Crystals that contain tellurium: density and volume per atom

Calculations with PBE, run in GPAW, provide the density and volume per atom of the 12 crystals that contain tellurium listed below. The mean atomic mass given in the table is derived from the composition rather than from the calculations.

| crystal | structure | mean atomic mass (u) | density (g/cm³) | volume per atom (Å³) |
|---|---|---|---|---|
| HgTe | P6_3/mmc | 164 | 7.3 | 37.211 |
| GeSnBi4Te8 | C2/m | 146 | 7.4 | 32.746 |
| TaTe4 | P4/mcc | 138 | 7.6 | 30.408 |
| CdPbTeSe | R3m | 132 | 7.5 | 29.055 |
| Te2Se | C2 | 111 | 5.9 | 31.618 |
| ZnCdTe2 | I-42d | 108 | 5.5 | 32.403 |
| Zn2Hg2TeSeS2 | Pm | 100 | 6.3 | 26.596 |
| CeTeO | P3m1 | 95 | 6.2 | 25.433 |
| Fe5NiTe6 | P-3m1 | 92 | 8.2 | 18.641 |
| Zn2TeSe | P-4m2 | 84 | 5.3 | 26.380 |
| Ge3TeSeS | Imm2 | 76 | 5.2 | 24.172 |
| Na2TeO4 | Fddd | 34 | 3.5 | 16.134 |

The extremes of the volume per atom in this set are HgTe, at 37.211 Å³, and Na2TeO4, at 16.134 Å³, the former being the largest and the latter the smallest. As a rule, those crystals whose volume per atom is larger also have a mean atomic mass that is higher. An exception is ZnCdTe2 compared with TaTe4. Its volume per atom is larger: 32.403 Å³ versus 30.408 Å³. Its mean atomic mass is lower: 108 u versus 138 u.